Table of maximum shift of a host atom and outward shift of the neighbours for point defects in crystals that contain germanium

Each row gives the maximum shift of a host atom and outward shift of the neighbours of one of 8 point defects in crystals that contain germanium, as calculated with PBEsol in CP2K.

| crystal | crystal structure | defect | max. shift of a host atom (Å) | mean outward shift of neighbours (Å) |
|---|---|---|---|---|
| Si2GeSn | P3m1 | Sn-on-Si antisite (next to 3 Ge and 1 Si), cell of 32 atoms | 0.169 | 0.16 |
| GeTe | – | Te-on-Ge antisite, sheet, cell of 36 atoms | 0.173 | 0.05 |
| SiGe2Sn | Cm | Ge-on-Si antisite (site 3 of 3), cell of 36 atoms | 0.055 | 0.05 |
| SiGe7 | P3m1 | Si-on-Ge antisite (site 5 of 7), cell of 32 atoms | 0.054 | -0.04 |
| Si2Ge3C | P3m1 | Si-on-Ge antisite (next to 1 C), cell of 54 atoms | 0.068 | -0.05 |
| Ge7Sn | P3m1 | Ge-on-Sn antisite, +3% biaxial strain in the (0001) plane, cell of 32 atoms | 0.134 | -0.12 |
| SiGeO4 | C222_1 | Si-on-Ge antisite, cell of 24 atoms | 0.139 | -0.13 |
| Si2Ge7Sn | R3m | Ge-on-Sn antisite, cell of 40 atoms | 0.158 | -0.13 |

Outward shift of the neighbours does not follow maximum shift of a host atom in any clear way across these crystals.